For 11 crystals of 5 elements, I give the effective electron mass, formation energy and band gap below. These are calculated values, obtained with r2SCAN as implemented in VASP.

```
crystal	electron mass (mₑ)	formation energy (eV/atom)	band gap (eV)
BaCaWPbO6 (I-4)	0.898	-2.637	3.10
Sc2Al3InCd3O12 (Cm)	0.413	-2.620	2.32
MgZnSiGeO6 (Cc)	0.402	-2.438	3.81
KBe2BH2O3 (R32)	0.734	-1.900	5.26
Sc4AlGaIn2N8 (Fmm2)	0.733	-1.210	1.84
MgZn2CdTe2Se2 (Cmm2)	0.140	-0.798	1.44
ScAlGaInAs4 (Pm)	0.119	-0.594	0.98
Mg2ZnCdHg2Te6 (Pmn2_1)	0.098	-0.586	1.05
Al2GaInSbP3 (P1)	0.169	-0.452	1.06
AlGa2InSbAs3 (Cm)	0.062	-0.390	0.40
AlGa3In2Sb2As4 (C2)	0.033	-0.336	0.30
```

Crystals with a higher formation energy mostly have a smaller band gap, though not in every case. KBe2BH2O3 and BaCaWPbO6 do not fit the tendency. With −1.900 eV/atom against −2.637 eV/atom, KBe2BH2O3 has the higher formation energy, while its band gap of 5.26 eV is larger than the 3.10 eV of BaCaWPbO6. For the 4 entries that contain oxygen, the mean formation energy comes to −2.399 eV/atom. For the others it is −0.624 eV/atom.

Whether each crystal here can actually be made is beyond what these calculations show. Some exist only on paper.